Values of estimated Vickers hardness, Debye temperature and volume per atom for crystals of space group Cm that contain antimony

For each of 21 crystals of space group Cm that contain antimony, the table gives the estimated Vickers hardness, Debye temperature and volume per atom as calculated with PET-OMAD-S in UPET.

```
crystal	estimated Vickers hardness (GPa)	elastic Debye temperature (K)	volume per atom (Å³)
Ga4SbAsP2	5.7	325	22.67
Al6SbAs4P	5.4	363	23.38
Al4SbAs2P	5.1	355	23.65
AlGa3SbAs3	5.3	302	24.16
Al2InSbP2	4.8	324	24.54
Al3SbAs2	5.0	328	24.88
Al6Sb3AsP2	4.9	337	24.94
AlGa2InSbAs3	4.6	275	25.49
Al3In2Sb2P3	4.5	302	25.59
Ga3In3Sb2AsP3	4.3	263	25.79
AlGa2In2SbAs4	4.3	262	25.98
Ga2In2SbAs3	3.9	241	26.76
Al2In3SbAs4	4.1	257	27.20
Al2In4SbAs5	4.0	250	27.32
AlGa4Sb4As	4.4	259	27.39
Al5Sb4As	4.5	293	27.84
AlGaIn2Sb2As2	3.8	237	28.44
Al3Ga3InSb7	3.9	243	29.59
AlGaIn2Sb3As	3.4	222	30.02
In4Sb3P	2.9	196	32.08
AlGaIn3Sb5	3.4	214	32.14
```

No crystal in the table exceeds AlGaIn3Sb5 in volume per atom (32.14 Å³), and none falls below Ga4SbAsP2 (22.67 Å³). The table shows a broad inverse relation between volume per atom and estimated Vickers hardness: a larger volume per atom usually accompanies a lower estimated Vickers hardness. Counter to this, Al5Sb4As combines a larger volume per atom than Ga2In2SbAs3 (27.84 Å³ against 26.76 Å³) with a higher estimated Vickers hardness (4.5 GPa against 3.9 GPa). Another exception concerns AlGa4Sb4As and Al2In3SbAs4. Although AlGa4Sb4As has a larger volume per atom than Al2In3SbAs4 (27.39 Å³ against 27.20 Å³), its estimated Vickers hardness is higher: 4.4 GPa against 4.1 GPa. Averaged over the 13 crystals that contain indium, the volume per atom is 27.76 Å³. The average over the others is 24.86 Å³.